The table lists the minimum direct gap and effective hole mass of 11 crystals that contain lead, calculated with PBEsol in VASP 6.6.1.

<table>
<tr><th>crystal</th><th>structure</th><th>minimum direct gap (eV)</th><th>hole mass (mₑ)</th></tr>
<tr><td>KPbBr3</td><td>Pnma</td><td>3.3</td><td>1.846</td></tr>
<tr><td>CsRbSn2Pb2O7</td><td>P3</td><td>2.9</td><td>3.686</td></tr>
<tr><td>HfTiPb2O6</td><td>R3m</td><td>2.7</td><td>0.594</td></tr>
<tr><td>ZnPbSb4O12</td><td>P-31m</td><td>2.2</td><td>1.401</td></tr>
<tr><td>SrSn2PbO6</td><td>I-42m</td><td>2.0</td><td>1.348</td></tr>
<tr><td>CaTi2PbO6</td><td>Imm2</td><td>2.0</td><td>1.376</td></tr>
<tr><td>TaPb2PO6</td><td>Amm2</td><td>1.7</td><td>0.870</td></tr>
<tr><td>Cs2Pb2Br3Cl3</td><td>P-4m2</td><td>1.6</td><td>0.154</td></tr>
<tr><td>MgSc2PbO6</td><td>Imm2</td><td>0.5</td><td>0.950</td></tr>
<tr><td>HgPbTe2</td><td>P3m1</td><td>0.5</td><td>0.426</td></tr>
<tr><td>PbPN3</td><td>Amm2</td><td>0.4</td><td>0.817</td></tr>
</table>

Of all entries, the largest effective hole mass belongs to CsRbSn2Pb2O7 (3.686 mₑ) and the smallest effective hole mass to Cs2Pb2Br3Cl3 (0.154 mₑ). In most pairs of crystals, the one whose effective hole mass is larger also has the larger minimum direct gap. MgSc2PbO6 has a larger effective hole mass than HfTiPb2O6 (0.950 mₑ against 0.594 mₑ), yet its minimum direct gap is smaller, at 0.5 eV against 2.7 eV. The tendency is also broken by PbPN3 and Cs2Pb2Br3Cl3, since the larger effective hole mass belongs to PbPN3 (0.817 mₑ, against 0.154 mₑ for Cs2Pb2Br3Cl3) while PbPN3 has the smaller minimum direct gap (0.4 eV, against 1.6 eV).